**Density of states near the Fermi level, maximum shift of a host atom and outward shift of the neighbours in a set of niobium vacancies**

Listed here are 11 niobium vacancies together with their density of states near the Fermi level, maximum shift of a host atom and outward shift of the neighbours, each value having been calculated at the PBE+D3(BJ) level in VASP 6.6.1.

```
crystal	crystal structure	defect	DOS within 0.4 eV of the Fermi level (states/eV per atom)	max. shift of a host atom (Å)	mean outward shift of neighbours (Å)
TaNbSe2S2	P-6m2	Nb vacancy, cell of 23 atoms	0.63	0.091	0.080
Nb2WMoSe8	Pmm2	Nb vacancy (site 2 of 2), cell of 23 atoms	0.60	0.041	-0.008
NbSeS	P6_3mc	Nb vacancy, cell of 23 atoms	0.54	0.536	0.062
NbWSe2S2	P3m1	Nb vacancy, cell of 23 atoms	0.26	0.136	0.020
NbWS4	P-6m2	Nb vacancy, cell of 23 atoms	0.28	0.060	0.028
NbMoSe2S2	P-6m2	Nb vacancy, cell of 23 atoms	0.38	0.070	0.048
NbTeSe	P-6m2	Nb vacancy (next to 6 Te), cell of 23 atoms	0.62	0.077	-0.014
NbPBr	P-6m2	Nb vacancy (next to 6 Br), −0.75% biaxial strain in the (0001) plane, cell of 23 atoms	0.61	0.145	-0.127
Nb2ReMoS8	Pmm2	Nb vacancy (site 2 of 2), cell of 23 atoms	0.57	0.109	-0.053
YNbSe4	P-6m2	Nb vacancy, cell of 23 atoms	0.76	0.108	0.093
NbS2	CdI2 type	Nb vacancy, +1% biaxial strain in the (0001) plane, cell of 26 atoms	0.39	0.118	-0.026
```

The values of the outward shift of the neighbours and the density of states near the Fermi level vary independently of each other in this table, as far as can be seen.